The numbers below are calculated, not measured: Fermi velocity, net spin moment per atom and density of states near the Fermi level for 14 crystals that contain chromium, obtained with PBEsol in VASP.

| crystal | structure | mean Fermi velocity (×10⁵ m/s) | net moment per atom (μB) | DOS within 0.2 eV of the Fermi level (states/eV per atom) |
|---|---|---|---|---|
| HfCrN2 | P4/mmm | 6.09 | 0.7 | 0.333 |
| TaCrN2 | R-3m | 5.36 | 0.4 | 0.483 |
| CrPbTeS | R3m | 4.97 | 0.7 | 0.454 |
| CrCuTe2 | P-3m1 | 4.16 | 0.8 | 0.314 |
| CrCuS2 | R3m | 3.37 | 0.8 | 0.476 |
| ScCrH2 | Pmmm | 3.24 | 0.5 | 0.426 |
| TaCrC2 | P4/mmm | 3.10 | 0.5 | 0.605 |
| CrFeSb2 | P-3m1 | 3.08 | 0.6 | 0.785 |
| HfCrNO | R3m | 2.55 | 0.2 | 0.417 |
| VCrAs2 | P-3m1 | 2.52 | 0.8 | 0.710 |
| HfCrC | P3m1 | 2.05 | 0.2 | 0.895 |
| ZnCrFeHg | P4mm | 2.00 | 1.4 | 0.838 |
| MnCrGeP | P3m1 | 1.94 | 0.4 | 0.913 |
| CrFeN2 | P-4m2 | 1.90 | 0.1 | 0.823 |

In this set, MnCrGeP has the highest density of states near the Fermi level, 0.913 states/eV per atom, and CrCuTe2 the lowest, 0.314 states/eV per atom. Looking down the columns, crystals with a higher density of states near the Fermi level usually show a lower Fermi velocity. TaCrN2 and HfCrNO go against the trend. The density of states near the Fermi level is higher for TaCrN2 (0.483 states/eV per atom versus 0.417 states/eV per atom), but the Fermi velocity of TaCrN2 (5.36 ×10⁵ m/s) is higher than that of HfCrNO (2.55 ×10⁵ m/s). Averaged over the 3 crystals that contain iron, the density of states near the Fermi level comes to 0.815 states/eV per atom, compared with 0.548 states/eV per atom for the remaining ones. Compare TaCrN2 and CrCuS2. Their density of states near the Fermi level is almost equal, 0.483 states/eV per atom and 0.476 states/eV per atom, while the Fermi velocity is 5.36 ×10⁵ m/s for TaCrN2 and 3.37 ×10⁵ m/s for CrCuS2.